### Refractive index and band gap in a set of crystals that contain bromine

Using Quantum ESPRESSO with PBE+D3(BJ), the refractive index and band gap of 15 crystals that contain bromine were calculated, and they are listed in the following table. With PBE+D3(BJ), calculated band gaps usually fall below the measured values. Calculations of this kind cannot tell whether every crystal in this list can actually be made. Some are known only on paper.

```
crystal            long-wavelength refractive index  band gap (eV)
BeBrCl (Ima2)                                   1.7           5.78
BeBr2 (Ibam)                                    1.8           5.34
CaBr2 (rutile)                                  1.8           4.44
BeIBr (Ima2)                                    1.9           4.45
KAgBr2 (P-3m1)                                  1.9           2.29
LiAlBr4 (Cmmm)                                  2.0           2.36
SrHBr (P4/nmm)                                  2.0           3.68
LiCuBr2 (P-4m2)                                 2.0           1.81
InBrO (Pmmn)                                    2.1           2.08
ZnCdI2Br2 (Pmm2)                                2.1           1.93
CdSnBr6 (R3)                                    2.1           1.75
CdGeBr6 (R3)                                    2.2           1.27
CdHgI2Br2 (Pmm2)                                2.2           1.40
Al2Se2BrCl (Pmm2)                               2.4           1.22
BiBrO (P4/nmm)                                  2.6           2.17
```

The band gap of BeBrCl, 5.78 eV, is the largest value in the table, and that of Al2Se2BrCl, 1.22 eV, is the smallest. Crystals with a larger band gap mostly have a lower refractive index. An exception is BiBrO, whose band gap of 2.17 eV is larger than that of CdSnBr6 (1.75 eV), while its refractive index, 2.6, is higher than that of CdSnBr6, 2.1. For the 3 crystals that contain beryllium, the mean band gap comes to 5.19 eV. The remaining crystals have a mean of 2.20 eV.